### Films that contain silicon: electron affinity, minimum direct gap and ionisation energy

Below are the electron affinity, minimum direct gap and ionisation energy of 16 films that contain silicon. All values were calculated with HSE06@PBE in GPAW. The calculations used crystal structures that had been relaxed beforehand with r2SCAN.

```
crystal          crystal structure                              film  electron affinity (eV)  minimum direct gap (eV)  ionisation energy (eV)
SiGe3(010)                    Imm2                  19.6 Å, H-capped                    3.55                      0.9                    4.43
Si3Sn(100)                    P2/m                  17.1 Å, H-capped                    3.69                      1.0                    4.63
Si5Sn(010)                    Imm2                  11.9 Å, H-capped                    3.37                      1.2                    4.57
Si2Ge2H(0001)                    –  13 Å, H-capped, H at the surface                    3.36                      1.4                    4.65
SrGaSiH(11-20)                P3m1                             4.2 Å                    2.96                      1.6                    4.06
Si3Ge2Sn(11-20)               P3m1                   8.1 Å, H-capped                    3.14                      1.8                    4.94
SiGe2(100)                    C2/m                   5.9 Å, H-capped                    2.77                      2.1                    4.88
SiGe5(100)                   I-4m2                   4.0 Å, H-capped                    2.55                      2.7                    5.28
SiC(110)               zinc blende                   7.7 Å, H-capped                    2.67                      3.1                    5.69
ZnSiN2(100)                 Pna2_1                            10.5 Å                    3.04                      3.5                    6.49
MgSiN2(11-20)                 R-3m                             8.5 Å                    1.89                      3.7                    5.54
Si3Ge(110)                    Pmma                   4.1 Å, H-capped                    2.77                      3.8                    6.16
SiGeO4(001)                 P2_1/c                             9.4 Å                    3.90                      4.6                    8.47
Y2Si2O7(010)                P2_1/c                             5.4 Å                    2.02                      5.4                    7.42
SiO2(100)                 I4_1/amd                             5.3 Å                    2.16                      6.2                    8.20
Rb2SiF6(110)                 Fm-3m                             5.9 Å                    1.16                      8.6                    9.79
```

Rb2SiF6(110) has the highest ionisation energy in the table, 9.79 eV, and SrGaSiH(11-20) has the lowest, 4.06 eV. Crystals with a larger minimum direct gap mostly have a higher ionisation energy as well. SrGaSiH(11-20) and Si3Sn(100) break the pattern. The minimum direct gap is 1.6 eV for SrGaSiH(11-20) and 1.0 eV for Si3Sn(100), yet the ionisation energy of SrGaSiH(11-20), 4.06 eV, is lower than the 4.63 eV of Si3Sn(100). On average, the ionisation energy is 8.03 eV for the 3 crystals that contain oxygen and 5.47 eV for the rest.